# Band gaps of crystals with the wurtzite structure

This table gives calculated band gaps of 7 crystals with the wurtzite structure. The calculations were done with LDA in Elk 10.4.9. Before these calculations, the structures were relaxed with PBEsol. The mean atomic mass needs no calculation, since it follows from each formula.

| crystal | band gap (eV) | mean atomic mass (u) |
|---|---|---|
| AlP | 1.8 | 29.0 |
| GaP | 1.2 | 50.3 |
| BAs | 1.1 | 42.9 |
| BP | 0.9 | 20.9 |
| InP | 0.5 | 72.9 |
| WN | 0.0 | 98.9 |
| HgTe | 0.0 | 164.1 |

Band gap and mean atomic mass mostly change in opposite directions, with larger band gaps going along with lower mean atomic masses. The trend does not always hold. GaP has a larger band gap than BP (1.2 eV against 0.9 eV), yet its mean atomic mass is higher: 50.3 u compared with 20.9 u.